The 11 crystals of space group C222 in the following table are characterised by their density, formation energy and volume per atom, each value being the result of a calculation with PBEsol in VASP.

| crystal | density (g/cm³) | formation energy (eV/atom) | volume per atom (Å³) |
|---|---|---|---|
| CdNiBi8 | 10.7 | 0.049 | 28.5 |
| HfW3O8 | 10.6 | −2.227 | 11.2 |
| NbW3O8 | 9.8 | −2.075 | 10.9 |
| Ca2Au3PdSi4 | 8.1 | −0.626 | 18.1 |
| Ga8AgAu | 7.9 | −0.038 | 18.2 |
| Zr3HfSi4Ge4 | 7.0 | −0.625 | 16.8 |
| AlGa3In2Sb6 | 6.9 | 0.013 | 24.1 |
| Al8Cu2PtRu | 5.9 | −0.384 | 15.1 |
| Al6BiSbAs4 | 4.3 | −0.254 | 25.3 |
| La2Mg7Cd | 3.5 | −0.019 | 26.3 |
| MgZn2S3 | 3.4 | −1.002 | 20.3 |

Comparing the formation energy with the volume per atom, one finds that the two mostly rise together, a higher formation energy going with a larger volume per atom in most of the table. The tendency does not hold everywhere. Compared with MgZn2S3, Al8Cu2PtRu has the higher formation energy (−0.384 eV/atom against −1.002 eV/atom) but a volume per atom that is smaller, 15.1 Å³ against 20.3 Å³. Among these crystals the formation energy is highest for CdNiBi8, at 0.049 eV/atom, and lowest for HfW3O8, at −2.227 eV/atom.